# Results for the change in volume per atom and distance to the site's neighbours of point defects in crystals that contain nickel

The table lists the change in volume per atom and distance to the site's neighbours of 14 point defects in crystals that contain nickel, calculated with PET-MAD-S 1.6 in UPET.

```
crystal	crystal structure	defect	change in volume (%)	mean distance to neighbours (Å)
Al5Ni	C2/m	3.33% Ge, +4.5% biaxial strain in the (001) plane	0.14	2.852
TiAlNiRu	P4mm	25% Sc	1.72	2.812
InNi	CsCl type	Pb-doped, cell of 32 atoms	0.99	2.732
Zr3Ni3Sb4	I-43d	Cu-doped, cell of 40 atoms	0.38	2.698
Al3Ni2	R-3m	7.14% Pd	1.09	2.659
Ni8Si7Ge	Cm	6.25% Ag	2.47	2.595
ZnAl4Ni	I422	Ag-doped, cell of 24 atoms	1.66	2.588
LaAlNi4	P-6m2	Sn-doped, cell of 36 atoms	1.61	2.544
Ni4W	I4/m	25% Mo	-0.07	2.528
Ti3NiS6	R-3	16.7% Pt	1.17	2.481
Ca2NiH4	Cmmm	Li-doped, cell of 28 atoms	-1.61	2.454
CoNiSi4	P4/mmm	Pt-doped, cell of 24 atoms	3.24	2.444
NiSi2	fluorite	12.5% Cu	1.82	2.384
Hf2Ni2Si3	Cmcm	Ge-doped, cell of 28 atoms	0.65	2.360
```

The change in volume per atom ranged from -1.61 % for Li-doped Ca2NiH4 to 3.24 % for Pt-doped CoNiSi4. The distance to the site's neighbours and the change in volume per atom did not follow each other in any evident way.